Computed surface energy, band gap and mean nearest-neighbour distance for films that contain tellurium

We calculate the surface energy, band gap and mean nearest-neighbour distance of 13 films that contain tellurium with LDA, using GPAW, and collect the results in the table below.

```
crystal,crystal structure,film,surface energy (J/m²),band gap (eV),mean nearest-neighbour distance (Å)
Pt2TeSeS2(010),Cm,7.5 Å,1.3,0.00,2.3794
ScCoTeSe(11-20),P3m1,5.5 Å,1.1,0.00,2.4070
PtTe2(11-20),CdI2 type,8.1 Å,1.0,0.00,2.5832
Rb2PdTe2(100),Immm,8.0 Å,0.7,0.00,2.8733
CrAgTeSe(11-20),R3m,5.6 Å,0.6,0.00,2.5098
Bi3SbTe4S2(010),Cm,8.5 Å,0.5,0.37,2.7071
BaCuTeF(100),P4/nmm,8.6 Å,0.5,1.30,2.5319
InCuTe2(110),I-42d,8.7 Å,0.5,0.76,2.5431
Sc2GeTe3Se(010),Imm2,8.6 Å,0.5,0.19,2.6696
Pb3TeSeS(11-20),P3m1,8.6 Å,0.4,0.93,2.7938
Cd3Te2Se(11-20),P3m1,8.9 Å,0.3,1.29,2.6435
MnZnTe2(001),Pnnm,4.2 Å,0.3,0.00,2.6927
GaAuTe2(11-20),P3m1,4.4 Å,0.2,1.40,2.5677
```

In most cases, the crystal with the higher surface energy has the smaller band gap. Compared with MnZnTe2(001), Bi3SbTe4S2(010) has a higher surface energy (0.5 J/m² against 0.3 J/m²) but a larger band gap (0.37 eV against 0.00 eV), contrary to the trend.